Calculations with PBE in GPAW 26.7.0 provided the work function, surface energy and mean nearest-neighbour distance of the 13 films with (110) faces in the table.

```
crystal       crystal structure    film  work function (eV)  surface energy (J/m²)  mean nearest-neighbour distance (Å)
BaSi2(110)             I4_1/amd   8.3 Å               3.129                  0.561                                 2.68
Pd2SiGe(110)             P4/mmm   8.6 Å               4.505                  0.576                                 2.55
Cu(110)                     fcc  14.2 Å               4.346                  1.526                                 2.53
TaTe4(110)               P4/mcc  14.1 Å               3.932                  0.170                                 2.85
LiPb(110)             CsCl type   7.6 Å               3.912                  0.447                                 3.06
ZnNi2Cu(110)            Heusler   6.1 Å               4.802                  1.678                                 2.44
Al2NiCu(110)             P4/mmm   4.1 Å               4.683                  1.274                                 2.49
Al2Ru(110)               I4/mmm  13.4 Å               4.390                  1.716                                 2.57
NbP(110)                 I4_1md   4.7 Å               4.670                  1.993                                 2.50
Ca(110)                     fcc   7.8 Å               2.760                  0.529                                 3.79
NbBi(110)                I4_1md   8.2 Å               3.826                  0.750                                 2.69
BP(110)             zinc blende   4.8 Å               5.853                  1.979                                 1.93
CdCu2(110)               I4/mmm  10.9 Å               4.479                  0.973                                 2.57
```

Of the crystals in the table, NbP(110) has the highest surface energy (1.993 J/m²) and TaTe4(110) the lowest surface energy (0.170 J/m²). With some exceptions, the crystals with a larger mean nearest-neighbour distance are those with a lower surface energy. One deviation concerns Al2Ru(110) and Al2NiCu(110): with 2.57 Å against 2.49 Å, Al2Ru(110) has the larger mean nearest-neighbour distance, yet its surface energy, 1.716 J/m², is higher than the 1.274 J/m² of Al2NiCu(110). For Pd2SiGe(110) and Al2Ru(110), the mean nearest-neighbour distance differs only slightly (2.55 Å against 2.57 Å), whereas the surface energy differs considerably (0.576 J/m² against 1.716 J/m²).